This page collects 17 crystals of space group P-62m together with their density and volume per atom, which we calculated with PBEsol using GPAW. Note on the columns: the mean atomic mass follows from the formula alone and does not depend on the calculations.

```
crystal	mean atomic mass (u)	density (g/cm³)	volume per atom (Å³)
SrSb	105	4.84	35.9
LiY3Se2S3	59	2.89	33.7
YGaPb	122	8.46	23.9
Mg2Ge	40	3.38	19.9
Hf3P2S3	87	7.65	18.8
HfFePb	147	13.25	18.4
Cr3Ag2TeS6	58	5.76	16.6
ZrRuAs	89	9.20	16.1
ScRuGe	73	7.66	15.8
Pt6SiGe2	149	16.62	14.9
W6Si2Ge	137	15.42	14.7
Ta3V7Ge6	83	9.57	14.5
Ta3V7Si6	67	8.06	13.8
LiRuP	46	6.16	12.5
Ta3V7C6	61	9.84	10.2
Ni6Si2C	47	7.82	9.9
LiO	11	2.29	8.3
```

Crystals with a higher mean atomic mass mostly have a higher density as well, although the trend is not strict. One exception to this is SrSb, which has a higher mean atomic mass than Ta3V7C6 (105 u against 61 u), yet its density of 4.84 g/cm³ is lower than the 9.84 g/cm³ of Ta3V7C6. SrSb ends up less dense than Ta3V7C6 even though its atoms are heavier. The explanation lies in the volume per atom, 35.9 Å³ for SrSb against 10.2 Å³ for Ta3V7C6, because density is the mean atomic mass divided by that volume. The 3 crystals that contain lithium have a mean density of 3.78 g/cm³, while the others average 9.11 g/cm³.